Here are 10 crystals of space group I-4 together with their mean nearest-neighbour distances. These values are calculated, not measured: the method is SevenNet-l3i5+D3(BJ), and the program is SevenNet. The mean atomic mass listed here follows from the formula and does not depend on the calculations.

```
crystal    mean nearest-neighbour distance (Å)  mean atomic mass (u)
ZrHfGe2O8                               1.8462                    45
AlInCu2S4                               2.2974                    50
Al4GaAs5                                2.4562                    55
Zn4SiGeO8                               1.7852                    35
GaPO4                                   1.5956                    27
ScTi2TaO8                               1.8917                    37
LiGeBO4                                 1.5954                    22
LaLuNb2O8                               1.9776                    52
BPO4                                    1.4820                    18
Ga2CdSe4                                2.4656                    81
```

The largest mean nearest-neighbour distance in the table belongs to Ga2CdSe4 (2.4656 Å). The smallest belongs to BPO4 (1.4820 Å). Now compare mean nearest-neighbour distance with mean atomic mass. On the whole, the crystals with a larger mean nearest-neighbour distance are also the ones whose mean atomic mass is higher. Compare AlInCu2S4 and LaLuNb2O8. AlInCu2S4 has the larger mean nearest-neighbour distance, 2.2974 Å against 1.9776 Å. But its mean atomic mass, 50 u, is lower than the 52 u of LaLuNb2O8. A useful pair to look at is Al4GaAs5 and Ga2CdSe4. With a mean nearest-neighbour distance of 2.4562 Å and 2.4656 Å they are close, yet the mean atomic mass is 55 u for Al4GaAs5 and 81 u for Ga2CdSe4.